Here we have 14 crystals of two elements, and the table gives their maximum atomic orbital moment and net spin moment per atom as we calculate them with r2SCAN+SOC in VASP 6.6.1. We don't relax the structures in these runs. That step uses PBEsol, a different method, and happens first. The formula alone fixes the mean atomic mass, so that column needs no calculation.

| crystal | mean atomic mass (u) | max. orbital moment of an atom (μB) | net moment per atom (μB) |
|---|---|---|---|
| MnPt7 (Cmmm) | 178 | 0.028 | 0.64 |
| Au4Mo (C2/m) | 177 | 0.030 | 0.00 |
| NiPt (P4/mmm) | 127 | 0.065 | 0.59 |
| GdZn (CsCl type) | 111 | 0.019 | 3.83 |
| MoSe2 (Pa-3) | 85 | 0.017 | 0.68 |
| CeSi (Pnma) | 84 | 0.288 | 0.51 |
| Gd2O3 (P-3m1) | 72 | 0.004 | 2.79 |
| MnSe (NiAs type) | 67 | 0.009 | 2.23 |
| Mn3Ge (P6_3/mmc) | 59 | 0.016 | 1.39 |
| MnS (rock salt) | 43 | 0.003 | 2.36 |
| CrS (NiAs type) | 42 | 0.011 | 1.53 |
| NiO (R-3m) | 37 | 0.077 | 0.00 |
| FeN (I4/mmm) | 35 | 0.039 | 0.00 |
| CrN (I4/mmm) | 33 | 0.022 | 0.00 |

Of all these crystals, MnS shows the smallest maximum atomic orbital moment at 0.003 μB, while CeSi reaches 0.288 μB, the largest maximum atomic orbital moment here. If we compare any two crystals, the one with the larger maximum atomic orbital moment most often has the smaller net spin moment per atom. Take NiPt and CrN. The maximum atomic orbital moment of NiPt is larger, 0.065 μB against 0.022 μB, but its net spin moment per atom, 0.59 μB, is larger than that of CrN, 0.00 μB. We also see it for GdZn compared with MnSe: GdZn has the larger maximum atomic orbital moment, 0.019 μB to 0.009 μB, while its net spin moment per atom of 3.83 μB is larger than the 2.23 μB we get for MnSe.